Calculated distance to the site's neighbours and maximum gap near the Fermi level for point defects in crystals that contain silicon

Using PBE in VASP, we computed the distance to the site's neighbours and maximum gap near the Fermi level of 14 point defects in crystals that contain silicon. The table summarizes these results.

```
crystal     crystal structure                                             defect  mean distance to neighbours (Å)  max. gap near the Fermi level (eV)
Al2SiO5                   P-1                         Mg-doped, cell of 32 atoms                             2.05                                 5.3
ZrHfSi2O8               I-4m2                         Bi-doped, cell of 36 atoms                             2.09                                 2.7
SiO2                   P3_121                                            11.1% B                             1.47                                 5.4
SiC                    P6_3mc  6.25% B, +4.5% biaxial strain in the (0001) plane                             1.99                                 1.6
Si3GeC4                 P-43m                         In-doped, cell of 32 atoms                             2.15                                 1.6
Mg4Si3SnN8                 C2                         Ge-doped, cell of 32 atoms                             1.90                                 2.7
SiGe3O8                  Cmmm                         Sb-doped, cell of 48 atoms                             2.01                                 1.2
Si2Ge                      Cm                         As-doped, cell of 36 atoms                             2.46                                 0.3
Si7Sn                   P-4m2                         Al-doped, cell of 32 atoms                             2.45                                 0.3
Si3GeSn2N8                 Pm                         Bi-doped, cell of 28 atoms                             2.16                                 0.4
Si3Ge3N8                   R3                         Sb-doped, cell of 28 atoms                             2.08                                 1.2
Si5GeN8                  R-3m                         Ga-doped, cell of 28 atoms                             2.02                                 1.9
SiGeSn2O8                Pmmm                         Bi-doped, cell of 48 atoms                             2.19                                 0.7
Si2GeN4                P2_1/m                         Se-doped, cell of 28 atoms                             2.42                                 1.4
```

Consider Mg-doped Al2SiO5 and Ga-doped Si5GeN8. Their distances to the site's neighbours are close (2.05 Å and 2.02 Å). Their maximum gaps near the Fermi level are clearly different (5.3 eV and 1.9 eV). We observe an inverse trend between the distance to the site's neighbours and the maximum gap near the Fermi level. Exceptions may occur. Compare Bi-doped ZrHfSi2O8 with Sb-doped SiGe3O8. The distance to the site's neighbours is larger for Bi-doped ZrHfSi2O8 (2.09 Å against 2.01 Å). The maximum gap near the Fermi level is larger for Bi-doped ZrHfSi2O8 (2.7 eV against 1.2 eV).